Mean nearest-neighbour distance, layer spacing and energy above the bulk of sheets that contain chlorine

The table below lists 9 sheets that contain chlorine with their mean nearest-neighbour distance, layer spacing and energy above the bulk, all calculated with SevenNet-0+D3(BJ) in SevenNet.

| crystal | form | mean nearest-neighbour distance (Å) | layer spacing (Å) | energy above the bulk (J/m²) |
|---|---|---|---|---|
| Al2PCl | 2 layers | 2.236 | 10.83 | 0.140 |
| ZrNCl | 2 layers | 2.350 | 9.23 | 0.282 |
| LuTlAsCl | 2 layers | 2.832 | 7.93 | 0.301 |
| BiClO | 3 layers | 2.570 | 7.38 | 0.424 |
| Cd2PCl | 2 layers | 2.538 | 7.09 | 0.246 |
| Mg2Br3Cl | 2 layers | 2.609 | 6.30 | 0.170 |
| NbS2Cl2 | 2 layers | 2.334 | 6.01 | 0.341 |
| CdCl2 | 2 layers | 2.660 | 5.92 | 0.184 |
| CuCl2 | 2 layers | 2.277 | 5.69 | 0.207 |

LuTlAsCl has the largest mean nearest-neighbour distance in the table at 2.832 Å, and Al2PCl the smallest mean nearest-neighbour distance at 2.236 Å. For this set, knowing the energy above the bulk tells you little about the mean nearest-neighbour distance.